The table lists the mean nearest-neighbour distances of 10 crystals of three elements, calculated with MACE-MPA-0 in MACE 0.3.16. The mean atomic mass is not a calculated result. It follows from the formula.

| crystal | structure | mean nearest-neighbour distance (Å) | mean atomic mass (u) |
|---|---|---|---|
| AlB5O | C2/m | 1.638 | 14 |
| NaCuO2 | C2/m | 1.997 | 30 |
| Al7InP8 | P-3m1 | 2.521 | 34 |
| Ga3AlN4 | Amm2 | 1.931 | 37 |
| KCu4O3 | P4/mmm | 2.197 | 43 |
| Co2SiGe | P2_1/m | 2.303 | 55 |
| ZrAlFe4 | F-43m | 2.557 | 57 |
| LaTaO4 | P2_1/c | 2.042 | 64 |
| InCuPt | half-Heusler | 2.608 | 124 |
| Ag2AuSn | Amm2 | 2.972 | 133 |

- As a tendency, the mean atomic mass is higher where the mean nearest-neighbour distance is larger.
- Al7InP8 breaks this tendency: its mean nearest-neighbour distance is larger than that of LaTaO4 (2.521 Å against 2.042 Å), yet its mean atomic mass is lower (34 u against 64 u).
- The largest mean nearest-neighbour distance belongs to Ag2AuSn, at 2.972 Å, and the smallest mean nearest-neighbour distance to AlB5O, at 1.638 Å.
- ZrAlFe4 and InCuPt nearly match in mean nearest-neighbour distance (2.557 Å, 2.608 Å). In mean atomic mass they clearly do not (57 u, 124 u).